### Crystals of space group P-43m: density, mean nearest-neighbour distance and band gap

For 15 crystals of space group P-43m, SIESTA calculations at the PBE+D3(BJ) level give the density, mean nearest-neighbour distance and band gap shown below. The mean atomic mass is not a calculated result. It follows from the formula.

```
crystal	density (g/cm³)	mean nearest-neighbour distance (Å)	band gap (eV)	mean atomic mass (u)
AlB3N4	3.42	1.640	3.6	14
Ga4AsP3	4.37	2.390	1.3	56
Al3InP4	3.05	2.400	1.7	40
Mg3Ag2S4	3.44	2.536	1.3	46
GaIn3As4	5.37	2.565	0.0	89
Zn3CdSe4	5.41	2.479	1.2	78
Al4Sb3As	4.09	2.574	0.9	69
ZnCd3Se4	5.58	2.527	0.9	90
Al3GaP4	2.78	2.368	1.6	34
Mg3Ag2Se4	4.36	2.650	1.0	67
CdHg3Te4	7.45	2.808	0.0	153
GaAl3As4	4.03	2.468	1.2	56
Al3BP4	2.48	2.169	1.1	27
Ga4As3P	4.91	2.425	0.7	67
Cd4SO3	5.92	2.268	0.0	66
```

A larger mean nearest-neighbour distance tends to go with a higher mean atomic mass. Mg3Ag2S4 and Ga4As3P break the pattern. The mean nearest-neighbour distance of Mg3Ag2S4 is larger (2.536 Å against 2.425 Å), but its mean atomic mass is lower (46 u against 67 u). The mean nearest-neighbour distance is largest for CdHg3Te4, at 2.808 Å, and smallest for AlB3N4, at 1.640 Å.

PBE+D3(BJ) usually gives band gaps smaller than those measured.